**Calculated densities of states near the Fermi level of crystals that contain tin**

In the table, 15 crystals that contain tin are listed together with their densities of states near the Fermi level, obtained from SCAN calculations performed in VASP. All structures were relaxed beforehand with PBEsol, and these geometries were kept for the present calculations. The mean atomic mass in the table is not a calculated result but follows from the chemical formula.

```
crystal,mean atomic mass (u),DOS within 0.2 eV of the Fermi level (states/eV per atom)
Si2Ge3Sn (P3m1),65.46,0.024
Si4Ge4SnC (Cm),53.36,0.070
Cd3SnS4 (Cmmm),73.02,0.114
GeSn4C5 (R3m),60.75,0.154
Ca2Sn2Te3Se3 (Cm),93.73,0.181
Si2Sn3C3 (P3m1),56.04,0.199
Sc2AgSnN4 (P-6m2),46.56,0.270
GeSn5C4 (R3m),71.42,0.292
InAgAu2Sn (P-6m2),147.07,0.328
Al3AgSn (Cm),61.51,0.378
HgSnTeSe (R3m),131.47,0.394
CaSn (Cmcm),79.39,0.447
Ca3Zr3Sn2C2 (P-4m2),65.53,0.485
FeMoSn (P6_3/mmc),90.17,0.498
Sr2RuSnO6 (I4/m),49.10,0.925
```

Of the crystals listed, Sr2RuSnO6 has the highest density of states near the Fermi level, 0.925 states/eV per atom, and Si2Ge3Sn has the lowest density of states near the Fermi level, 0.024 states/eV per atom. When the mean atomic mass is compared with the density of states near the Fermi level across the table, no systematic trend emerges. A mean density of states near the Fermi level of 0.098 states/eV per atom is obtained for the 3 crystals that contain silicon, compared with 0.372 states/eV per atom for the others.